Table of minimum direct gap and lattice parameter a for crystals of space group P6_3mc that contain carbon

The table lists the minimum direct gap and lattice parameter a of 10 crystals of space group P6_3mc that contain carbon, calculated with PBEsol in Quantum ESPRESSO 7.5.

| crystal | minimum direct gap (eV) | a (Å) |
|---|---|---|
| TiSi2C3 | 1.1 | 3.138 |
| HfSi2C3 | 0.9 | 3.207 |
| SiSnC2 | 2.2 | 3.318 |
| Si2GeC3 | 3.1 | 3.128 |
| GeC | 3.1 | 3.222 |
| ZrSi2C3 | 0.6 | 3.209 |
| TaGaC2 | 1.2 | 3.440 |
| CuCSN | 2.3 | 3.751 |
| TiGeC2 | 1.3 | 3.301 |
| NbGaC2 | 0.6 | 3.437 |

The minimum direct gap does not follow the lattice parameter a in any clear way.